Table of mean nearest-neighbour distance and formation energy for crystals that contain platinum

The table below gives the mean nearest-neighbour distance and formation energy of 15 crystals that contain platinum, calculated with r2SCAN in VASP.

```
crystal        structure  mean nearest-neighbour distance (Å)  formation energy (eV/atom)
Pt7Si2Ge2           P3m1                                2.452                       -0.37
ZnPtO3              Cmcm                                2.023                       -0.94
Nb6PtRh           P4/mmm                                2.742                       -0.19
PtSb         zinc blende                                2.577                       -0.18
PtPb3P2               P1                                2.538                       -0.07
TiPt3         Cu3Au type                                2.774                       -0.92
MnPtSn          P4_2/mmc                                2.708                       -0.51
AlPtMo6             Pm-3                                2.525                       -0.20
NiPt4Mo2Si5           Pm                                2.424                       -0.48
Al4Co2Pt              Cm                                2.483                       -0.54
K2PtSi2            P-3m1                                2.646                       -0.07
PtSb2               Pa-3                                2.696                       -0.54
Pt5Ir4            I4/mmm                                2.737                        0.09
VPdPt               Fmm2                                2.678                       -0.46
PtRuSiGe            P2_1                                2.528                       -0.38
```

If you look for a link between formation energy and mean nearest-neighbour distance in these data, you will not find a clear one. The largest mean nearest-neighbour distance in the table belongs to TiPt3, at 2.774 Å, and the smallest to ZnPtO3, at 2.023 Å.